Results for crystals that contain titanium: density and density of states near the Fermi level

The density and density of states near the Fermi level in the following table are calculated values. They were obtained with HSE12 in the unnamed plane-wave code for 11 crystals that contain titanium.

| crystal | density (g/cm³) | DOS within 0.2 eV of the Fermi level (states/eV per atom) |
|---|---|---|
| TiNbAl4 (Amm2) | 4.375 | 0.29 |
| TiAlPt2 (P4/mmm) | 13.239 | 0.29 |
| TiTaAl4 (Amm2) | 5.932 | 0.30 |
| TiCu4Ir (F-43m) | 10.884 | 0.62 |
| TiCu4Ru (F-43m) | 8.837 | 0.57 |
| TiCu4Ag (F-43m) | 8.428 | 0.42 |
| TiAlCo2 (P4/mmm) | 6.722 | 0.34 |
| TiAlCu2 (P4/mmm) | 6.069 | 0.35 |
| TiAlAg2 (P4/mmm) | 7.160 | 0.34 |
| TiPd (Pmma) | 8.368 | 0.71 |
| TiCu4Pt (F-43m) | 10.760 | 0.22 |

If you sort the crystals by density of states near the Fermi level, the density column shows no clear pattern. Of all crystals in the table, TiAlPt2 has the highest density (13.239 g/cm³), and TiNbAl4 has the lowest density (4.375 g/cm³).